The ionisation energy, minimum direct gap and electron affinity of 9 films that contain oxygen were calculated with Quantum ESPRESSO 7.5 at the LDA level and are collected in the table. The geometries used here come from an earlier relaxation with HSE06.

```json
[
  {"crystal": "In2O3(11-20)", "crystal structure": "R-3c", "film": "11.0 Å", "ionisation energy (eV)": 6.9, "minimum direct gap (eV)": 0.6, "electron affinity (eV)": 6.28},
  {"crystal": "ScZrTaO6(100)", "crystal structure": "P4_2nm", "film": "9.6 Å", "ionisation energy (eV)": 7.9, "minimum direct gap (eV)": 3.5, "electron affinity (eV)": 4.45},
  {"crystal": "Ca2SnO4(100)", "crystal structure": "Pbam", "film": "14.3 Å", "ionisation energy (eV)": 5.9, "minimum direct gap (eV)": 1.8, "electron affinity (eV)": 4.14},
  {"crystal": "MgTiO3(11-20)", "crystal structure": "R3c", "film": "5.1 Å", "ionisation energy (eV)": 7.0, "minimum direct gap (eV)": 3.4, "electron affinity (eV)": 3.61},
  {"crystal": "HfO2(101)", "crystal structure": "P4_2/nmc", "film": "14.6 Å", "ionisation energy (eV)": 7.1, "minimum direct gap (eV)": 4.3, "electron affinity (eV)": 2.95},
  {"crystal": "Sr2TiO4(100)", "crystal structure": "I4/mmm", "film": "9.7 Å", "ionisation energy (eV)": 4.3, "minimum direct gap (eV)": 2.1, "electron affinity (eV)": 2.51},
  {"crystal": "YTaO4(110)", "crystal structure": "C2/c", "film": "14.2 Å", "ionisation energy (eV)": 5.6, "minimum direct gap (eV)": 3.9, "electron affinity (eV)": 1.75},
  {"crystal": "LaNbO4(110)", "crystal structure": "C2/c", "film": "14.6 Å", "ionisation energy (eV)": 5.6, "minimum direct gap (eV)": 4.1, "electron affinity (eV)": 1.60},
  {"crystal": "La2O3(10-11)", "crystal structure": "P-3m1", "film": "8.9 Å", "ionisation energy (eV)": 2.7, "minimum direct gap (eV)": 1.5, "electron affinity (eV)": 1.28}
]
```

On the whole, the electron affinity is larger where the ionisation energy is higher. One exception is HfO2(101), whose ionisation energy of 7.1 eV is higher than the 6.9 eV of In2O3(11-20), whilst its electron affinity, 2.95 eV, is smaller than 6.28 eV. At the top end, In2O3(11-20) reaches an electron affinity of 6.28 eV, and at the bottom end La2O3(10-11) has 1.28 eV.